## Calculated density of states near the Fermi level and maximum atomic spin moment for point defects in crystals that contain aluminium

Below you will find density of states near the Fermi level and maximum atomic spin moment of 12 point defects in crystals that contain aluminium. The numbers come from PBEsol calculations run in GPAW.

```
crystal,crystal structure,defect,DOS within 0.4 eV of the Fermi level (states/eV per atom),max. spin moment of an atom (μB)
AlFeCo2,Heusler,"Ga-doped, cell of 32 atoms",0.44,2.699
MnAl,P4/mmm,25% Ga,0.58,2.246
AlCu,R-3m,"Fe-doped, cell of 32 atoms",0.38,1.541
AlNi,CsCl type,6.25% Cr,0.52,0.933
Al2CuO4,spinel,"Au-doped, cell of 28 atoms",0.51,0.650
AlCo,R-3m,"Ru-doped, cell of 32 atoms",0.94,0.635
Al2CoNi,P2/m,"Pd-doped, cell of 32 atoms",0.73,0.634
CeAl2,cubic Laves,25% Pb,2.02,0.596
Al3CoCu2,P4/mmm,"Cu vacancy, cell of 23 atoms",0.32,0.584
Al2CoAg,P4/mmm,"25% Ge, −2.4% biaxial strain in the (001) plane",0.47,0.538
Al3CoNiIr,P4mm,"Ir-on-Co antisite, cell of 24 atoms",0.38,0.489
Al4Co2NiIr,Pmmm,25% Cu,0.45,0.000
```

For density of states near the Fermi level, the range runs from 0.32 states/eV per atom for the Cu vacancy in Al3CoCu2 up to 2.02 states/eV per atom for CeAl2 with 25% Pb. There is no obvious pattern connecting density of states near the Fermi level with maximum atomic spin moment in the table.